The table below collects the electron affinity, minimum direct gap, mean nearest-neighbour distance and ionisation energy of 9 films with (100) faces that contain phosphorus, all of which were calculated at the PBEsol level with VASP.

| crystal | crystal structure | film | electron affinity (eV) | minimum direct gap (eV) | mean nearest-neighbour distance (Å) | ionisation energy (eV) |
|---|---|---|---|---|---|---|
| YPO4(100) | – | 10 Å, O at the surface | 2.33 | 5.161 | 1.67 | 7.3 |
| Al2GaP3(100) | Imm2 | 3.9 Å | 3.82 | 2.173 | 2.29 | 5.9 |
| Ga2PN(100) | Pmn2_1 | 3.5 Å | 3.04 | 2.735 | 1.95 | 5.7 |
| Ag3PS4(100) | Pmn2_1 | 11.3 Å | 3.85 | 1.758 | 2.20 | 5.6 |
| Al2GaP2N(100) | Imm2 | 3.6 Å | 4.17 | 1.227 | 2.08 | 5.4 |
| GaIn2P3(100) | Imm2 | 8.1 Å | 4.02 | 1.341 | 2.41 | 5.3 |
| Al5AsP4(100) | I-4 | 17.4 Å | 4.70 | 0.995 | 2.36 | 5.2 |
| GaIn2AsP2(100) | Imm2 | 8.2 Å | 3.99 | 1.185 | 2.45 | 5.1 |
| Al5As4P(100) | I-4 | 17.8 Å | 4.46 | 0.631 | 2.42 | 4.8 |

- At one end of the range of mean nearest-neighbour distances stands GaIn2AsP2(100) with 2.45 Å, at the other YPO4(100) with 1.67 Å.
- In most of these crystals a higher ionisation energy is matched by a smaller mean nearest-neighbour distance, although this holds as a tendency rather than a rule.
- One departure from the trend concerns Al2GaP3(100) and Al2GaP2N(100). Although the ionisation energy of Al2GaP3(100) is higher, at 5.9 eV compared with 5.4 eV, its mean nearest-neighbour distance is larger, 2.29 Å against 2.08 Å.